### Films with (110) faces: density of states near the Fermi level and mean nearest-neighbour distance

The following table contains calculated values of density of states near the Fermi level and mean nearest-neighbour distance for 10 films with (110) faces. The calculations were carried out in GPAW with PBEsol.

```
crystal         crystal structure    film  DOS within 0.2 eV of the Fermi level (states/eV per atom)  mean nearest-neighbour distance (Å)
CdO(110)                rock salt   9.9 Å                                                      0.182                                 2.27
Au(110)                       fcc  13.0 Å                                                      0.288                                 2.84
Al3NiCuPt(110)               P4mm   8.4 Å                                                      0.343                                 2.51
LiZn(110)               CsCl type  12.9 Å                                                      0.403                                 2.64
Al2Pt(110)           antifluorite  12.5 Å                                                      0.424                                 2.52
TiC(110)                rock salt   7.6 Å                                                      0.427                                 2.10
TaAl(110)                  P4/mmm   6.0 Å                                                      0.696                                 2.79
Fe(110)                       bcc   5.9 Å                                                      1.160                                 2.43
Ti2ZnSi(110)                 Pmmm   4.5 Å                                                      1.166                                 2.61
HfCu(110)               CsCl type   9.0 Å                                                      1.223                                 2.65
```

The largest mean nearest-neighbour distance in the table is found for Au(110) (2.84 Å), and the smallest mean nearest-neighbour distance for TiC(110) (2.10 Å). If the density of states near the Fermi level and the mean nearest-neighbour distance of the crystals are compared, no clear pattern is found.